Here we give calculated formation energy, Debye temperature and bulk modulus for 13 crystals that contain iron. All values come from MACE-MPA-0 runs in MACE 0.3.16.

| crystal | structure | formation energy (eV/atom) | elastic Debye temperature (K) | bulk modulus (GPa) |
|---|---|---|---|---|
| Ta4Fe4Bi3Sb | P-43m | 0.164 | 246 | 190 |
| FeNiAu2 | P4/mmm | 0.149 | 256 | 155 |
| In2Fe4Co | R-3m | 0.146 | 341 | 137 |
| Fe4CoNi3 | R3m | 0.036 | 351 | 158 |
| Mn2FeCo5 | I4/mmm | 0.019 | 440 | 174 |
| Mn2Fe2CoNiPt2 | Pc | 0.011 | 341 | 139 |
| FeCo7Ni8 | Fmmm | -0.006 | 531 | 219 |
| FeNi2Rh | Pmm2 | -0.063 | 465 | 206 |
| Fe2Ni9Pt | Cmmm | -0.069 | 448 | 211 |
| V2FeCoNi6Pd6 | I-42m | -0.081 | 418 | 194 |
| FePd3 | Cu3Au type | -0.102 | 374 | 171 |
| V2MnFe | P4/mmm | -0.242 | 521 | 211 |
| Y2Fe3CoB4 | C222 | -0.483 | 550 | 143 |

Of all entries, Ta4Fe4Bi3Sb has the highest formation energy, at 0.164 eV/atom, and Y2Fe3CoB4 the lowest, at -0.483 eV/atom. As the Debye temperature rises, the formation energy mostly drops, though not in every case. Compare FeCo7Ni8 and FePd3: FeCo7Ni8 has the higher Debye temperature, 531 K against 374 K, yet its formation energy of -0.006 eV/atom is higher than the -0.102 eV/atom found for FePd3.